**Shear modulus, density and bulk modulus of crystals that contain strontium**

The table lists the shear modulus, density and bulk modulus of 14 crystals that contain strontium. All values were calculated with PBEsol in GPAW 26.7.0.

| crystal | structure | shear modulus (GPa) | density (g/cm³) | bulk modulus (GPa) |
|---|---|---|---|---|
| CsSrCl3 | Cmcm | 8 | 3.3 | 19 |
| SrMg | CsCl type | 12 | 2.6 | 21 |
| SrH2 | fluorite | 26 | 3.1 | 38 |
| SrLiAs | P-6m2 | 28 | 4.0 | 41 |
| SrH2 | Pnma | 26 | 3.5 | 41 |
| SrLi2GeS4 | I-42m | 24 | 3.1 | 45 |
| SrMgSi | P4/nmm | 33 | 3.1 | 45 |
| Ba2SrSi6 | P-3m1 | 38 | 4.1 | 59 |
| SrHfS3 | P3m1 | 24 | 5.3 | 70 |
| SrPbF4 | R-3m | 28 | 6.2 | 74 |
| SrCuH3 | cubic perovskite | 47 | 5.0 | 76 |
| SrCa3O4 | C2/m | 73 | 3.9 | 110 |
| SrZrO3 | cubic perovskite | 96 | 5.4 | 165 |
| SrHfO3 | cubic perovskite | 103 | 7.5 | 174 |

The highest density in the table belongs to SrHfO3 (7.5 g/cm³). The lowest density belongs to SrMg (2.6 g/cm³). Density and bulk modulus mostly rise together. A higher density usually comes with a higher bulk modulus. SrHfS3 and SrCa3O4 go against this trend. The density of SrHfS3 is higher (5.3 g/cm³ against 3.9 g/cm³). Yet its bulk modulus is lower: 70 GPa against 110 GPa. SrHfS3 and SrZrO3 have nearly the same density, 5.3 g/cm³ and 5.4 g/cm³. Their bulk moduli differ clearly: 70 GPa and 165 GPa.